Crystals that contain indium: calculated elastic constant C13 and Debye temperature

The following table gives elastic constant C13 and Debye temperature for 10 crystals that contain indium. The values were obtained with LDA, as implemented in VASP 6.6.1.

| crystal | structure | C13 (GPa) | elastic Debye temperature (K) |
|---|---|---|---|
| TiInN2 | P4/mmm | 161.12 | 589.31 |
| Sc2AlInO6 | R3 | 132.32 | 620.40 |
| ScIn3O6 | R3 | 129.34 | 471.60 |
| ScInO3 | R-3 | 129.26 | 527.42 |
| ScInN2 | P3m1 | 116.06 | 408.04 |
| ScZnInO4 | R3m | 105.54 | 458.95 |
| NaInF4 | R-3m | 46.84 | 377.68 |
| In2SbP | P-4m2 | 44.93 | 232.42 |
| AgInTe2 | I-42d | 43.48 | 167.55 |
| In2SbAs | P-4m2 | 41.76 | 211.70 |

The elastic constant C13 and the Debye temperature tend to rise together: a higher elastic constant C13 usually comes with a higher Debye temperature. TiInN2 does not follow this tendency: its elastic constant C13 is higher than that of Sc2AlInO6 (161.12 GPa compared with 132.32 GPa), yet its Debye temperature is lower (589.31 K compared with 620.40 K). Of the crystals listed, TiInN2 has the highest elastic constant C13 (161.12 GPa) and In2SbAs the lowest (41.76 GPa).